# Longitudinal speed of sound, formation energy, Young's modulus and Debye temperature of crystals that contain aluminium, calculated values

Using HSE06 in the unnamed plane-wave code, we calculated the longitudinal speed of sound, formation energy, Young's modulus and Debye temperature of 15 crystals that contain aluminium, which the table below summarizes.

| crystal | longitudinal speed of sound (km/s) | formation energy (eV/atom) | Young's modulus (GPa) | elastic Debye temperature (K) |
|---|---|---|---|---|
| V2Al (I4/mmm) | 7.74 | -0.2767 | 262 | 623.82 |
| BaCaAlRuO6 (F-43m) | 7.56 | -2.3285 | 274 | 636.68 |
| Al4Co2CuRu (I4/mmm) | 7.21 | -0.5175 | 298 | 609.85 |
| TaNbAl6 (P4/nmm) | 7.15 | -0.4607 | 273 | 587.76 |
| Al2Ru (Cmcm) | 7.08 | -0.7876 | 252 | 550.29 |
| Al2Ru (Pnma) | 6.98 | -0.7691 | 238 | 534.55 |
| Al4CoNi2Rh (Pmmm) | 6.82 | -0.7813 | 240 | 541.10 |
| Al2Co (antifluorite) | 6.79 | -0.0787 | 138 | 475.47 |
| Al2Ru3Mo3 (R32) | 6.42 | -0.2489 | 267 | 450.49 |
| Al2NiCu (Heusler) | 6.38 | -0.4870 | 179 | 490.65 |
| Al3CuP2Se2 (P-4m2) | 6.01 | -0.7667 | 99 | 393.02 |
| Zr3Al3Cu2Pt (P-62m) | 5.79 | -0.7231 | 202 | 425.40 |
| ZnAl2Te4 (P-42m) | 3.69 | -0.5972 | 56 | 226.00 |
| NaZn2AlTe4 (I-42m) | 3.53 | -0.6766 | 37 | 184.80 |
| Al2HgTe4 (P-42m) | 3.19 | -0.5006 | 45 | 185.37 |

The longitudinal speed of sound is highest for V2Al (7.74 km/s) and lowest for Al2HgTe4 (3.19 km/s). A higher longitudinal speed of sound is, in most cases, accompanied by a higher Debye temperature. Compared with BaCaAlRuO6, V2Al has a higher longitudinal speed of sound (7.74 km/s against 7.56 km/s) but a lower Debye temperature (623.82 K against 636.68 K), contrary to the trend. Averaged over the 3 crystals that contain tellurium, the longitudinal speed of sound is 3.47 km/s, against 6.83 km/s for the other crystals.